Results for crystals of space group P2_1/m: volume per atom and density

Calculations with PBEsol in VASP 6.6.1 provided the volume per atom and density of 10 crystals of space group P2_1/m, which are listed in the table below.

```
crystal,volume per atom (Å³),density (g/cm³)
InBi,29.196,9.2
Ru2SiGe,13.889,9.1
NiPdSiGe,13.900,7.9
CdCuO2,12.801,6.7
BaTeO3,18.125,5.7
BaSeO3,17.026,5.2
TiMoS3,16.160,4.9
MgMnO2,9.935,4.6
BaSO3,15.914,4.5
SiGe2P4,22.419,3.1
```

Here the density varies without clear regard to the volume per atom. Throughout, density is taken as the mean atomic mass divided by the volume per atom. The conversion from u per Å³ to g/cm³ is a factor of 1.6605. Along BaSO3 4.5 g/cm³, BaSeO3 5.2 g/cm³, BaTeO3 5.7 g/cm³, where only one element changes down its group, the density increases throughout.